Below are PBE+D3(BJ) values of maximum atomic spin moment and maximum gap near the Fermi level for 9 point defects in crystals that contain zirconium, obtained with VASP.

| crystal | crystal structure | defect | max. spin moment of an atom (μB) | max. gap near the Fermi level (eV) |
|---|---|---|---|---|
| ZrSn2SeS5 | P3m1 | 2.86% As | 0.216 | 0.33 |
| ZrSn4S10 | P-3m1 | Sn interstitial, cell of 46 atoms | 0.001 | 0.38 |
| ZrHfS4 | P-3m1 | Nb-doped, cell of 54 atoms | 0.314 | 0.48 |
| ZrPCl | P3m1 | Cl vacancy, +2.4% biaxial strain in the (0001) plane, cell of 26 atoms | 0.087 | 1.22 |
| ZrZnI6 | R3 | H interstitial, cell of 33 atoms | 0.227 | 1.37 |
| ZrHfBr8 | P2 | Br interstitial, cell of 31 atoms | 0.345 | 1.44 |
| ZrNCl | R-3m | S-doped, cell of 24 atoms | 0.194 | 1.66 |
| ZrCl4 | P2/c | S-doped, cell of 30 atoms | 0.482 | 2.28 |
| ZrHfCl8 | P2 | S-doped, cell of 30 atoms | 0.472 | 2.35 |

A larger maximum gap near the Fermi level tends to go with a larger maximum atomic spin moment. The trend does not hold for S-doped ZrNCl and Nb-doped ZrHfS4: with a larger maximum gap near the Fermi level (1.66 eV against 0.48 eV), S-doped ZrNCl has a smaller maximum atomic spin moment (0.194 μB against 0.314 μB). The 3 crystals that contain sulfur have a mean maximum gap near the Fermi level of 0.40 eV, against 1.72 eV for the rest.